For 12 crystals of space group I-4m2 I computed the Debye temperature, entropy at 298 K, bulk modulus and linear thermal expansion coefficient at 300 K with PET-OMAD-S in UPET. The table gives the results.

```json
[
  {"crystal": "Ga2InSbAs2", "elastic Debye temperature (K)": 252.18, "entropy at 298 K (J/(K·mol of atoms))": 37.67, "bulk modulus (GPa)": 54.2, "linear thermal expansion at 300 K (×10⁻⁶/K)": 6.6},
  {"crystal": "ScAl2N3", "elastic Debye temperature (K)": 677.70, "entropy at 298 K (J/(K·mol of atoms))": 12.63, "bulk modulus (GPa)": 175.1, "linear thermal expansion at 300 K (×10⁻⁶/K)": 3.7},
  {"crystal": "AlB2As3", "elastic Debye temperature (K)": 477.40, "entropy at 298 K (J/(K·mol of atoms))": 20.99, "bulk modulus (GPa)": 104.8, "linear thermal expansion at 300 K (×10⁻⁶/K)": 4.6},
  {"crystal": "Zn3Te2S", "elastic Debye temperature (K)": 253.90, "entropy at 298 K (J/(K·mol of atoms))": 37.38, "bulk modulus (GPa)": 55.5, "linear thermal expansion at 300 K (×10⁻⁶/K)": 10.0},
  {"crystal": "Lu2VAsO8", "elastic Debye temperature (K)": 405.97, "entropy at 298 K (J/(K·mol of atoms))": 22.29, "bulk modulus (GPa)": 109.1, "linear thermal expansion at 300 K (×10⁻⁶/K)": 0.0},
  {"crystal": "LuYV2O8", "elastic Debye temperature (K)": 441.27, "entropy at 298 K (J/(K·mol of atoms))": 20.98, "bulk modulus (GPa)": 123.6, "linear thermal expansion at 300 K (×10⁻⁶/K)": 4.8},
  {"crystal": "BeCd2Se3", "elastic Debye temperature (K)": 227.11, "entropy at 298 K (J/(K·mol of atoms))": 36.28, "bulk modulus (GPa)": 57.8, "linear thermal expansion at 300 K (×10⁻⁶/K)": 5.8},
  {"crystal": "AlGa2P3", "elastic Debye temperature (K)": 427.56, "entropy at 298 K (J/(K·mol of atoms))": 25.29, "bulk modulus (GPa)": 79.8, "linear thermal expansion at 300 K (×10⁻⁶/K)": 4.2},
  {"crystal": "AlGa2As3", "elastic Debye temperature (K)": 324.60, "entropy at 298 K (J/(K·mol of atoms))": 32.00, "bulk modulus (GPa)": 64.7, "linear thermal expansion at 300 K (×10⁻⁶/K)": 5.4},
  {"crystal": "Al3Sb2P", "elastic Debye temperature (K)": 321.93, "entropy at 298 K (J/(K·mol of atoms))": 29.62, "bulk modulus (GPa)": 60.2, "linear thermal expansion at 300 K (×10⁻⁶/K)": 4.2},
  {"crystal": "Ga3AsN2", "elastic Debye temperature (K)": 402.88, "entropy at 298 K (J/(K·mol of atoms))": 23.39, "bulk modulus (GPa)": 123.1, "linear thermal expansion at 300 K (×10⁻⁶/K)": 5.6},
  {"crystal": "In2BP3", "elastic Debye temperature (K)": 348.68, "entropy at 298 K (J/(K·mol of atoms))": 26.27, "bulk modulus (GPa)": 85.2, "linear thermal expansion at 300 K (×10⁻⁶/K)": 4.9}
]
```

Broadly, the bulk modulus falls as the entropy at 298 K rises across the table, though not in every case. Ga3AsN2 and AlB2As3 go against this. Ga3AsN2 has the higher entropy at 298 K of the two (23.39 J/(K·mol of atoms) against 20.99 J/(K·mol of atoms)), but its bulk modulus of 123.1 GPa is higher than the 104.8 GPa of AlB2As3.